7 crystals of space group I4mm listed. Their longitudinal speed of sound, Poisson's ratio, maximum zone-centre phonon frequency without LO shift and transverse speed of sound were calculated with PET-OMat-S, run in UPET.

```
crystal	longitudinal speed of sound (km/s)	Poisson's ratio	max. phonon at Γ, no LO shift (cm⁻¹)	transverse speed of sound (km/s)
NiCu2AuSn2	3.782	0.35	217	1.82
HfTiAg	4.110	0.32	235	2.13
MnFeCo	5.226	0.21	287	3.17
AlCuRu	5.372	0.35	295	2.54
SrPtSi3	4.995	0.28	359	2.75
ZrHfTiN3	7.003	0.27	597	3.95
HfTi3NbN5	7.685	0.28	602	4.25
```

As transverse speed of sound goes up, Poisson's ratio mostly goes down. A few rows do not fit. Compare HfTi3NbN5 and MnFeCo. HfTi3NbN5 has the higher transverse speed of sound, 4.25 km/s against 3.17 km/s. But its Poisson's ratio is higher, 0.28 against 0.21.